For 6 single layers, the in-plane Young's modulus and mean nearest-neighbour distance were calculated with PET-OMat-S, using UPET 0.3.1. The results are gathered in the table below.

```
crystal     in-plane Young's modulus (N/m)  mean nearest-neighbour distance (Å)
VWTe4                                   65                               2.7192
HfTaSe4                                 72                               2.6289
Hf3SnSe2S6                              63                               2.5823
PtSnSe4                                 61                               2.5712
ReSeS                                   46                               2.4396
MoS2                                   116                               2.4109
```

If we compare the in-plane Young's modulus with the mean nearest-neighbour distance, no clear pattern appears in this set of crystals. Among the crystals in the table, VWTe4 has the largest mean nearest-neighbour distance (2.7192 Å), and MoS2 has the smallest mean nearest-neighbour distance (2.4109 Å).